# Calculated elastic constant C44, elastic constant C12, elastic constant C13 and Debye temperature for a set of crystals that contain indium

The table lists the elastic constant C44, elastic constant C12, elastic constant C13 and Debye temperature of 16 crystals that contain indium, calculated at the PBE+D3(BJ) level with CP2K.

| crystal | structure | C44 (GPa) | C12 (GPa) | C13 (GPa) | elastic Debye temperature (K) |
|---|---|---|---|---|---|
| InN | wurtzite | 45.58 | 99.5 | 82 | 367.71 |
| AlInSe3 | P6_3/mmc | 32.37 | 67.5 | 35 | 236.42 |
| InBSbN | P3m1 | 28.13 | 66.1 | 34 | 345.52 |
| GaIn2N3 | I-4m2 | 88.56 | 60.6 | 118 | 419.31 |
| InAlN2 | P-4m2 | 107.77 | 55.0 | 129 | 537.42 |
| In4SbP3 | I-42m | 36.22 | 45.6 | 46 | 255.79 |
| In2PN | P-4m2 | 41.32 | 44.5 | 71 | 302.99 |
| In3AsP2 | P3m1 | 25.19 | 41.8 | 35 | 267.76 |
| InSn | NiAs type | 15.06 | 40.5 | 38 | 120.13 |
| In3As2N | I-4m2 | 32.20 | 39.8 | 56 | 246.26 |
| AlInB2Sb4 | P-4m2 | 43.56 | 38.3 | 48 | 286.37 |
| InAlSb2 | I-42d | 32.39 | 36.6 | 37 | 233.47 |
| InBAs2 | P-4m2 | 51.69 | 33.4 | 53 | 330.53 |
| AlInP2 | P-4m2 | 50.44 | 32.9 | 59 | 378.08 |
| AlInAs2 | P-4m2 | 42.57 | 27.1 | 49 | 295.11 |
| In2Te5 | I4/m | 13.55 | 6.9 | 10 | 167.60 |

The Debye temperature generally follows the elastic constant C44, being higher in crystals whose elastic constant C44 is higher. One departure from the trend concerns In4SbP3 and InBSbN: the elastic constant C44 of In4SbP3 is higher (36.22 GPa versus 28.13 GPa), yet its Debye temperature (255.79 K) is lower than that of InBSbN (345.52 K). Another deviation is found for InAlSb2 relative to In3AsP2. Despite a higher elastic constant C44 (32.39 GPa versus 25.19 GPa), InAlSb2 has a Debye temperature of 233.47 K, which is lower than the 267.76 K obtained for In3AsP2. The 6 crystals that contain nitrogen have a mean Debye temperature of 369.87 K, compared with 257.13 K for the remaining entries.